Volume per atom and density of crystals of four elements

The table lists the volume per atom and density of 16 crystals of four elements, calculated with HSEsol in the unnamed plane-wave code. Unlike the other columns, the mean atomic mass was derived from the formula.

| crystal | structure | mean atomic mass (u) | volume per atom (Å³) | density (g/cm³) |
|---|---|---|---|---|
| HfTaWC3 | Imm2 | 97 | 10.9 | 14.668 |
| Cu4SiGeTe6 | Cm | 93 | 25.7 | 6.027 |
| HfTa2NbN4 | Pmm2 | 86 | 10.8 | 13.297 |
| HfTaNbC3 | Imm2 | 81 | 11.3 | 12.000 |
| In5As2PN2 | R3m | 78 | 21.6 | 6.009 |
| TiW2CN2 | Cm | 76 | 9.7 | 12.954 |
| Hf2Nb2CN3 | P4mm | 75 | 11.0 | 11.221 |
| HfTaVC3 | Imm2 | 74 | 10.6 | 11.693 |
| Sc2BiSbS4 | C2 | 69 | 23.4 | 4.859 |
| Ti6TaCu4Mo | I4/mmm | 68 | 14.8 | 7.655 |
| GaCdCuS3 | Cm | 57 | 20.3 | 4.668 |
| Ga5As2PN2 | R3m | 56 | 17.0 | 5.432 |
| Al3NiCuRu | P4mm | 51 | 12.5 | 6.734 |
| Ti2NbSi4Ge2 | C222 | 50 | 14.3 | 5.744 |
| Ti2VSi4Ge2 | C222 | 45 | 13.6 | 5.466 |
| CuBC4N4 | P-43m | 18 | 15.6 | 1.895 |

For most pairs of crystals in the table, the one with the larger volume per atom has the lower density. Although the volume per atom of Cu4SiGeTe6 (25.7 Å³) is larger than that of CuBC4N4 (15.6 Å³), the density of Cu4SiGeTe6 (6.027 g/cm³) is higher than that of CuBC4N4 (1.895 g/cm³). Cu4SiGeTe6 is the denser of the two although its volume per atom is larger, because its mean atomic mass is higher (93 u against 18 u for CuBC4N4). The mean volume per atom is 10.9 Å³ over the 5 entries that contain hafnium and 17.1 Å³ over all other entries.